**Table of crystals that contain strontium with their densities of states near the Fermi level**

The following table collects calculated densities of states near the Fermi level for 13 crystals that contain strontium. We obtain them with PBE in SIESTA 5.4.2. The calculations do not produce the mean atomic mass. It follows from the formula.

| crystal | mean atomic mass (u) | DOS within 0.2 eV of the Fermi level (states/eV per atom) |
|---|---|---|
| BaSrBi2Sb2 (Cm) | 148 | 0.51 |
| SrCu2Sb2 (P4/nmm) | 92 | 0.31 |
| SrNbRu2Si2 (P4mm) | 73 | 0.79 |
| Sr2PbO3 (Immm) | 72 | 0.15 |
| SrZrSi2Ge2 (Imm2) | 63 | 0.39 |
| SrTaO3 (cubic perovskite) | 63 | 0.23 |
| Sr2N (R-3m) | 63 | 0.29 |
| Sr2TiIrS6 (I4/m) | 61 | 0.44 |
| NaSr2CBr (P4mm) | 58 | 0.29 |
| Sr2TiTaO6 (P4/mmm) | 50 | 0.21 |
| SrLi2Ga2 (I4/mmm) | 48 | 0.32 |
| SrMoO3 (cubic perovskite) | 46 | 0.38 |
| SrCaCo2O4 (I4/mmm) | 39 | 0.70 |

The lowest density of states near the Fermi level belongs to Sr2PbO3 (0.15 states/eV per atom), the highest density of states near the Fermi level to SrNbRu2Si2 (0.79 states/eV per atom). The data give no clear link between the mean atomic mass and the density of states near the Fermi level.